Values of change in volume per atom and maximum gap near the Fermi level are given for 13 iodine-doped crystals. All were calculated with r2SCAN+D3(BJ) in VASP 6.6.1.

| crystal | crystal structure | defect | change in volume (%) | max. gap near the Fermi level (eV) |
|---|---|---|---|---|
| SnSe2 | CdI2 type | I-doped, cell of 27 atoms | 3.5 | 0.924 |
| HfSnSe2S2 | P3m1 | I-doped, cell of 24 atoms | 3.0 | 0.885 |
| TeSe | P3_221 | I-doped, +1.6% biaxial strain in the (0001) plane, cell of 24 atoms | 2.1 | 0.211 |
| WMoSe4 | Pmma | I-doped, cell of 24 atoms | 1.7 | 0.667 |
| Mo4Se7S | R3m | I-doped, cell of 24 atoms | 2.3 | 0.670 |
| Al2TeSe | P3m1 | I-doped, cell of 32 atoms | −0.2 | 0.406 |
| BiSbTe2Se | R3m | I-doped, cell of 30 atoms | 3.0 | 0.279 |
| Ga4Se3S | Pm | I-doped, cell of 32 atoms | 1.3 | 1.449 |
| Sb2Te3 | R-3m | I-doped, cell of 35 atoms | 0.5 | 0.373 |
| Al8Se7S | Pm | I-doped, cell of 32 atoms | 1.3 | 0.600 |
| W3MoTe2Se6 | Pmm2 | I-doped, cell of 24 atoms | −0.4 | 0.719 |
| Mo2TeSeS2 | P3m1 | I-doped, cell of 24 atoms | −0.1 | 0.237 |
| W4TeSe6S | P3m1 | I-doped, cell of 48 atoms | −0.3 | 0.672 |

A relation between change in volume per atom and maximum gap near the Fermi level cannot be made out from these values. Of all entries, I-doped Ga4Se3S has the largest maximum gap near the Fermi level, 1.449 eV, and I-doped TeSe the smallest maximum gap near the Fermi level, 0.211 eV. Mean maximum gap near the Fermi level: 0.414 eV for the 7 crystals that contain tellurium, 0.866 eV for the rest.